# Crystals that contain gold, calculated density of states near the Fermi level, density and mean nearest-neighbour distance

Entries: 16 crystals that contain gold. For each, density of states near the Fermi level, density and mean nearest-neighbour distance as calculated with PBEsol (GPAW).

```
crystal            DOS within 0.2 eV of the Fermi level (states/eV per atom)  density (g/cm³)  mean nearest-neighbour distance (Å)
LuScGaAu (F-43m)                                                       0.661            10.14                                 2.96
Au3SnSb (P2/m)                                                         0.332            12.16                                 2.78
Cd4AuRh (I422)                                                         0.219            10.54                                 2.78
Hf2Al3Au3 (Amm2)                                                       0.462            12.33                                 2.78
BaCaAu2Si2 (Pmm2)                                                      0.575             7.14                                 2.74
SrMnAuAs2 (I-4m2)                                                      0.270             7.73                                 2.73
AuSbSe2 (R3m)                                                          0.565             8.82                                 2.73
LiAu (R-3m)                                                            0.299            10.88                                 2.72
MnInNiAu (F-43m)                                                       0.571            11.47                                 2.71
InCu2Au (F-43m)                                                        0.269            11.85                                 2.71
LiAu (CsCl type)                                                       0.248            11.51                                 2.67
NiCuAu2Sn2 (Immm)                                                      0.427            12.03                                 2.67
Au4SiGeSb4 (Amm2)                                                      0.371             9.94                                 2.60
Au4Pb2SbP3 (Cm)                                                        0.348            10.29                                 2.44
ZnAu2SnO4 (P-3m1)                                                      0.614             9.61                                 2.06
CoAuB2 (Amm2)                                                          0.449            11.53                                 1.92
```

Range of mean nearest-neighbour distance: from 1.92 Å for CoAuB2 to 2.96 Å for LuScGaAu. Density of states near the Fermi level versus mean nearest-neighbour distance: no discernible pattern. BaCaAu2Si2 and LiAu (R-3m): nearly equal mean nearest-neighbour distance (2.74 Å, 2.72 Å), clearly different density of states near the Fermi level (0.575 states/eV per atom, 0.299 states/eV per atom).